### Computed estimated Vickers hardness and minimum direct gap for crystals of space group Imm2

The estimated Vickers hardness and minimum direct gap of 9 crystals of space group Imm2 are listed in the table below. All values were calculated with PBE in VASP 6.6.1.

| crystal | estimated Vickers hardness (GPa) | minimum direct gap (eV) |
|---|---|---|
| Al2GaSb2As | 5 | 0.423 |
| AlGaInAs3 | 5 | 0.274 |
| Al3SbAs2 | 5 | 1.146 |
| Al3SbAsP | 6 | 1.121 |
| Ga3SbP2 | 6 | 0.412 |
| Ga2InP3 | 6 | 1.026 |
| AlGa4P5 | 8 | 1.766 |
| B3SbAs2 | 16 | 1.391 |
| Si2SnC3 | 21 | 1.175 |

Crystals with a larger minimum direct gap tend to have a higher estimated Vickers hardness as well. The tendency does not hold for Al3SbAs2 and Ga3SbP2. With a minimum direct gap of 1.146 eV, Al3SbAs2 exceeds Ga3SbP2 (0.412 eV), but its estimated Vickers hardness, 5 GPa, is lower than that of Ga3SbP2, 6 GPa. The minimum direct gap is largest for AlGa4P5 (1.766 eV) and smallest for AlGaInAs3 (0.274 eV).